### Density, formation energy, mean nearest-neighbour distance and density of states near the Fermi level of crystals of space group P4/mmm

The following table covers 13 crystals of space group P4/mmm and gives their density, formation energy, mean nearest-neighbour distance and density of states near the Fermi level as calculated with LAK in VASP.

```json
[
  {"crystal": "InAu6Sn", "density (g/cm³)": 14.30, "formation energy (eV/atom)": 0.0043, "mean nearest-neighbour distance (Å)": 3.0518, "DOS within 0.2 eV of the Fermi level (states/eV per atom)": 0.333},
  {"crystal": "SrMg2Pb", "density (g/cm³)": 4.54, "formation energy (eV/atom)": -0.0510, "mean nearest-neighbour distance (Å)": 3.3531, "DOS within 0.2 eV of the Fermi level (states/eV per atom)": 0.487},
  {"crystal": "NbCu2Pt", "density (g/cm³)": 11.44, "formation energy (eV/atom)": -0.0593, "mean nearest-neighbour distance (Å)": 2.6789, "DOS within 0.2 eV of the Fermi level (states/eV per atom)": 1.015},
  {"crystal": "TiTa2Mo3", "density (g/cm³)": 11.28, "formation energy (eV/atom)": -0.0987, "mean nearest-neighbour distance (Å)": 2.8073, "DOS within 0.2 eV of the Fermi level (states/eV per atom)": 1.210},
  {"crystal": "Al5Mo3", "density (g/cm³)": 5.69, "formation energy (eV/atom)": -0.1809, "mean nearest-neighbour distance (Å)": 2.7110, "DOS within 0.2 eV of the Fermi level (states/eV per atom)": 0.570},
  {"crystal": "HfNiSi2", "density (g/cm³)": 8.49, "formation energy (eV/atom)": -0.2747, "mean nearest-neighbour distance (Å)": 2.7100, "DOS within 0.2 eV of the Fermi level (states/eV per atom)": 0.444},
  {"crystal": "CoIrSi4", "density (g/cm³)": 7.23, "formation energy (eV/atom)": -0.3205, "mean nearest-neighbour distance (Å)": 2.3395, "DOS within 0.2 eV of the Fermi level (states/eV per atom)": 0.281},
  {"crystal": "ZrHfB2", "density (g/cm³)": 8.21, "formation energy (eV/atom)": -0.3830, "mean nearest-neighbour distance (Å)": 2.4504, "DOS within 0.2 eV of the Fermi level (states/eV per atom)": 0.542},
  {"crystal": "TaNbRu2", "density (g/cm³)": 11.88, "formation energy (eV/atom)": -0.3866, "mean nearest-neighbour distance (Å)": 2.7471, "DOS within 0.2 eV of the Fermi level (states/eV per atom)": 0.809},
  {"crystal": "TiAl2Ni", "density (g/cm³)": 4.70, "formation energy (eV/atom)": -0.5489, "mean nearest-neighbour distance (Å)": 2.5846, "DOS within 0.2 eV of the Fermi level (states/eV per atom)": 0.448},
  {"crystal": "ZrHfGe2", "density (g/cm³)": 8.31, "formation energy (eV/atom)": -0.6191, "mean nearest-neighbour distance (Å)": 2.7465, "DOS within 0.2 eV of the Fermi level (states/eV per atom)": 0.206},
  {"crystal": "TiTaC2", "density (g/cm³)": 9.65, "formation energy (eV/atom)": -0.8854, "mean nearest-neighbour distance (Å)": 2.2126, "DOS within 0.2 eV of the Fermi level (states/eV per atom)": 0.279},
  {"crystal": "ZrHfC2", "density (g/cm³)": 9.37, "formation energy (eV/atom)": -1.0192, "mean nearest-neighbour distance (Å)": 2.3508, "DOS within 0.2 eV of the Fermi level (states/eV per atom)": 0.101}
]
```

SrMg2Pb has the largest mean nearest-neighbour distance in the table, at 3.3531 Å, and TiTaC2 the smallest, at 2.2126 Å. The mean nearest-neighbour distance and the formation energy mostly increase together across the table.

The trend fails for TaNbRu2 against NbCu2Pt: TaNbRu2 leads in mean nearest-neighbour distance (2.7471 Å against 2.6789 Å), but its formation energy is lower (-0.3866 eV/atom against -0.0593 eV/atom). With a mean nearest-neighbour distance of 2.3395 Å for CoIrSi4 and 2.3508 Å for ZrHfC2, the two match closely, yet their formation energies differ clearly: -0.3205 eV/atom against -1.0192 eV/atom.